Computed minimum optical phonon frequency, Debye temperature and lattice parameter c for crystals of space group R-3 that contain tin

Each row is one of 8 crystals of space group R-3 that contain tin, and the columns give its minimum optical phonon frequency, Debye temperature and lattice parameter c as calculated with PET-OMat-S using UPET.

| crystal | min. optical phonon at Γ (cm⁻¹) | elastic Debye temperature (K) | c (Å) |
|---|---|---|---|
| Cu5AgSn6 | 47.09 | 215 | 15.603 |
| MgSnSe3 | 58.45 | 226 | 18.499 |
| FeCu5Sn6 | 68.56 | 240 | 15.326 |
| NiCu5Sn6 | 71.74 | 248 | 15.271 |
| Ni5AuSn6 | 67.83 | 248 | 15.422 |
| Ag2WSnO6 | 65.63 | 420 | 13.917 |
| Na2WSnO6 | 72.83 | 468 | 13.705 |
| Cu2WSnO6 | 76.92 | 475 | 14.175 |

Among these crystals, Cu5AgSn6 has the lowest minimum optical phonon frequency (47.09 cm⁻¹) and Cu2WSnO6 the highest (76.92 cm⁻¹). Compare the minimum optical phonon frequency and Debye temperature columns: a higher minimum optical phonon frequency tends to go with a higher Debye temperature. An exception is FeCu5Sn6: its minimum optical phonon frequency is higher than that of Ag2WSnO6 (68.56 cm⁻¹ against 65.63 cm⁻¹), yet its Debye temperature is lower (240 K against 420 K). Take the 3 crystals that contain oxygen. Their mean minimum optical phonon frequency is 71.79 cm⁻¹, against 62.73 cm⁻¹ for the others.